Each of the 8 films that contain oxygen in the table was calculated with r2SCAN+D4 using the unnamed code, and the columns give their surface energy, ionisation energy and electron affinity.

```
crystal          crystal structure    film  surface energy (J/m²)  ionisation energy (eV)  electron affinity (eV)
Ba2Cu2O3(100)                 C2/m  12.9 Å                   0.62                   3.459                   1.357
LaBiTeO2(100)                 I4mm   6.1 Å                   1.07                   4.603                   4.222
MgZnO2(110)                 P4/mmm  12.7 Å                   1.10                   4.588                   2.632
ThSiO4(110)               I4_1/amd  10.1 Å                   1.39                   7.265                   2.521
GaCuO2(11-20)                 R-3m   4.5 Å                   1.46                   4.708                   3.831
Th2CeO6(001)                  Immm  17.5 Å                   1.53                   4.625                   2.644
Ag2O3(110)                    Fdd2  16.2 Å                   1.77                   6.338                   6.069
Li3Al2GaO6(010)               C2/m  12.8 Å                   2.39                   6.218                   2.059
```

The ionisation energy and the surface energy go roughly hand in hand: a higher ionisation energy usually comes with a higher surface energy. An exception is found in ThSiO4(110) and Th2CeO6(001), where the crystal with the higher ionisation energy, ThSiO4(110) (7.265 eV against 4.625 eV), has the lower surface energy, 1.39 J/m² against 1.53 J/m².